### Bulk modulus and transverse speed of sound of crystals of three elements

For 11 crystals of three elements, we calculated bulk modulus and transverse speed of sound with PET-OMat-S in UPET. The results are in the table.

```
crystal   structure  bulk modulus (GPa)  transverse speed of sound (km/s)
Zn3CdSe4      P-4m2               52.70                             2.144
In3AsP2       I-4m2               53.97                             2.449
Cu2SbBr        R-3m               57.94                             1.633
NaPdSi2        Cmcm               64.00                             2.005
MnFe2Co        P3m1              124.88                             3.771
Cu5RhMo2       Amm2              175.20                             2.143
TiTaO4       Pmn2_1              182.75                             3.443
TiNbCo4        R-3m              193.75                             3.508
NiCuIr         P3m1              212.03                             2.644
Mn3CoB4          Pm              248.40                             4.840
Cr5W2N7       P-6m2              269.03                             4.067
```

A higher transverse speed of sound tends to go with a higher bulk modulus. Not all crystals follow this. MnFe2Co has a higher transverse speed of sound than NiCuIr, 3.771 km/s against 2.644 km/s. Its bulk modulus, 124.88 GPa, is still lower than the 212.03 GPa of NiCuIr. Zn3CdSe4 and Cu2SbBr break the trend too. The transverse speed of sound is 2.144 km/s for Zn3CdSe4 and 1.633 km/s for Cu2SbBr, so it is higher for Zn3CdSe4. The bulk modulus is 52.70 GPa for Zn3CdSe4 and 57.94 GPa for Cu2SbBr, so Zn3CdSe4's bulk modulus is lower. Compare Zn3CdSe4 and Cu5RhMo2. Their transverse speed of sound is almost the same, 2.144 km/s and 2.143 km/s, but the bulk modulus differs: 52.70 GPa against 175.20 GPa. For the 3 crystals that contain cobalt, the transverse speed of sound averages 4.040 km/s. The remaining crystals average 2.566 km/s.